Results for crystals of two elements: band gap, Debye temperature, elastic constant C44 and Young's modulus

Below are band gap, Debye temperature, elastic constant C44 and Young's modulus of 9 crystals of two elements. All values come from PBE+D4 calculations run in CP2K. With PBE+D4, expect band gaps somewhat smaller than the measured ones.

```
crystal,structure,band gap (eV),elastic Debye temperature (K),C44 (GPa),Young's modulus (GPa)
BP,wurtzite,1.04,1088.44,140.31,385.8
Li2O,antifluorite,5.03,964.84,59.26,166.3
MgH2,rutile,3.74,751.67,37.75,84.8
Li2S,antifluorite,3.37,606.04,36.05,83.3
InN,zinc blende,0.00,365.33,78.45,135.0
InP,zinc blende,0.55,289.30,41.91,80.5
Li2Te,antifluorite,2.42,275.73,22.49,47.6
GaSb,zinc blende,0.00,216.35,23.16,56.8
CuSe,zinc blende,0.00,157.22,15.13,26.9
```

Crystals with a higher Young's modulus mostly have a higher Debye temperature. Not every pair follows this. For InN the Young's modulus is 135.0 GPa, for MgH2 it is 84.8 GPa, yet the Debye temperature of InN, at 365.33 K, is lower than the 751.67 K of MgH2. Mean Debye temperature: 257.05 K for the 4 crystals that have the zinc-blende structure, 737.34 K for the rest.